Calculations with vdW-DF-cx in SIESTA 5.4.2 give the band gap and ionisation energy of the 8 sheets that contain tellurium listed below. All calculations start from structures that had been relaxed with PBE+D3(BJ).

| crystal | form | band gap (eV) | ionisation energy (eV) |
|---|---|---|---|
| Sb2Te3 | single layer | 0.8 | 5.0 |
| Bi2Te3 | 3 layers | 0.5 | 4.9 |
| BiSbTeSe2 | 2 layers | 0.6 | 5.4 |
| MnBi2Te4 | parallel, Te over Te | 0.7 | 4.6 |
| Ga2TeSe | 2 layers | 1.1 | 5.0 |
| Sc2Te3 | 3 layers | 0.3 | 5.2 |
| MoTeS | 2 layers | 0.8 | 5.8 |
| Bi2Te2Se | turned 180°, Te over Te | 0.8 | 5.3 |

For these crystals, the band gap and the ionisation energy appear unrelated. The band gap ranges from 0.3 eV for Sc2Te3 to 1.1 eV for Ga2TeSe.